The table collects the calculated maximum zone-centre phonon frequency without LO shift, minimum optical phonon frequency and volume per atom of 10 crystals of space group Fm-3m, obtained with SevenNet-l3i5 as implemented in SevenNet. It should be kept in mind that the mean atomic mass follows from the formula and is not a calculated result.

| crystal | max. phonon at Γ, no LO shift (cm⁻¹) | min. optical phonon at Γ (cm⁻¹) | volume per atom (Å³) | mean atomic mass (u) |
|---|---|---|---|---|
| La2ScInO6 | 781.14 | -272.56 | 13.982 | 53.36 |
| Gd2TiAlO6 | 850.58 | -236.66 | 11.089 | 48.53 |
| InPb2BiO6 | 713.63 | -212.48 | 15.258 | 83.42 |
| TaPb2BiO6 | 785.07 | -203.49 | 15.913 | 90.03 |
| TaAuPb2O6 | 750.68 | -189.83 | 14.384 | 88.83 |
| TaPb2SbO6 | 715.50 | -180.90 | 15.280 | 81.31 |
| TaPb2AsO6 | 789.97 | -177.19 | 14.096 | 76.63 |
| Li2AgSbBr6 | 169.00 | -173.05 | 34.823 | 72.29 |
| Sr2TiPbO6 | 763.43 | -166.10 | 13.941 | 52.63 |
| K2CuBiCl6 | 260.23 | -56.32 | 28.625 | 56.34 |

Values of the maximum zone-centre phonon frequency without LO shift range from 169.00 cm⁻¹ for Li2AgSbBr6 to 850.58 cm⁻¹ for Gd2TiAlO6. An inverse relation between maximum zone-centre phonon frequency without LO shift and volume per atom is seen: the crystals with a higher maximum zone-centre phonon frequency without LO shift mostly show a smaller volume per atom. An exception to this tendency is provided by TaPb2BiO6 and TaAuPb2O6: TaPb2BiO6 has the higher maximum zone-centre phonon frequency without LO shift of the two (785.07 cm⁻¹ against 750.68 cm⁻¹), yet its volume per atom (15.913 Å³) is larger than that of TaAuPb2O6 (14.384 Å³). No steady rise or fall in the maximum zone-centre phonon frequency without LO shift is observed when a single element is replaced by its heavier group homologues (TaPb2AsO6 789.97 cm⁻¹, TaPb2SbO6 715.50 cm⁻¹, TaPb2BiO6 785.07 cm⁻¹).

By convention, imaginary phonon frequencies are reported here with a negative sign. Any such value means that the structure is not stable in this form.